# Films with (100) faces: ionisation energy and minimum direct gap

Values of ionisation energy and minimum direct gap for 14 films with (100) faces. They were calculated in VASP with HSE06. Before these calculations, all structures had been relaxed with PBEsol.

| crystal | crystal structure | film | ionisation energy (eV) | minimum direct gap (eV) |
|---|---|---|---|---|
| Y2TeO2(100) | I4/mmm | 7.8 Å | 3.316 | 1.39 |
| Pb3Se2S(100) | Immm | 8.5 Å | 4.962 | 1.78 |
| Sc2GeTe4(100) | I-4m2 | 11.7 Å | 5.056 | 1.34 |
| AlGa2Sb2As(100) | Imm2 | 8.5 Å | 5.078 | 1.22 |
| In3SbP2(100) | I-4m2 | 8.6 Å | 5.082 | 1.39 |
| Si2Ge(100) | C2/m | 5.8 Å, H-capped | 5.300 | 2.25 |
| BaAl2Te4(100) | I422 | 4.2 Å | 5.808 | 2.97 |
| YAgTe2(100) | P-42_1m | 6.9 Å | 5.830 | 2.04 |
| Cd3Te2Se(100) | I-4m2 | 9.0 Å | 5.838 | 2.14 |
| BaIF(100) | P4/nmm | 9.2 Å | 5.881 | 4.58 |
| Al3As2P(100) | I-4m2 | 9.9 Å | 5.890 | 1.77 |
| Al5As3P2(100) | I-4m2 | 4.0 Å | 6.180 | 2.92 |
| Cu2AgCl3(100) | I-4m2 | 7.5 Å | 6.359 | 2.30 |
| GeO2(100) | P4_12_12 | 9.9 Å | 9.672 | 4.97 |

The ionisation energy follows the minimum direct gap in most cases. A larger minimum direct gap tends to mean a higher ionisation energy. Compare Si2Ge(100) with Al3As2P(100). Si2Ge(100) has the larger minimum direct gap (2.25 eV against 1.77 eV), but its ionisation energy is lower (5.300 eV against 5.890 eV).

Mean ionisation energy: 6.676 eV for the 3 crystals that contain germanium, 5.475 eV for the rest. Ionisation energy ranges from 3.316 eV for Y2TeO2(100) to 9.672 eV for GeO2(100).